## Poisson's ratio and density of crystals that contain indium

We calculated the Poisson's ratio and density of 9 crystals that contain indium. The method was PET-OMAD-S. The calculations ran in UPET 0.3.1.

| crystal | structure | Poisson's ratio | density (g/cm³) |
|---|---|---|---|
| Hf4InAg | C2/m | 0.372 | 12.46 |
| InTe | rock salt | 0.333 | 6.93 |
| GaInSb2 | Ima2 | 0.276 | 5.63 |
| In6Sb3AsP2 | P31m | 0.309 | 5.44 |
| In2SbP | R3m | 0.312 | 5.33 |
| YSc6InN8 | C2/m | 0.211 | 5.18 |
| Al2InAs2P | I-4m2 | 0.297 | 4.10 |
| Al8In2Sb5P5 | Cm | 0.291 | 3.98 |
| AlInS3 | Cc | 0.231 | 3.33 |

Hf4InAg has the highest Poisson's ratio, with 0.372. YSc6InN8 has the lowest, with 0.211. Crystals with a higher density mostly have a higher Poisson's ratio as well. The tendency does not hold for GaInSb2 and In2SbP. The density of GaInSb2 is 5.63 g/cm³, that of In2SbP is 5.33 g/cm³. The Poisson's ratio of GaInSb2 is 0.276, that of In2SbP is 0.312, so it is lower for GaInSb2. YSc6InN8 and Al8In2Sb5P5 are another exception. YSc6InN8 has the higher density, with 5.18 g/cm³ against 3.98 g/cm³. Yet its Poisson's ratio of 0.211 is lower than that of Al8In2Sb5P5, which is 0.291.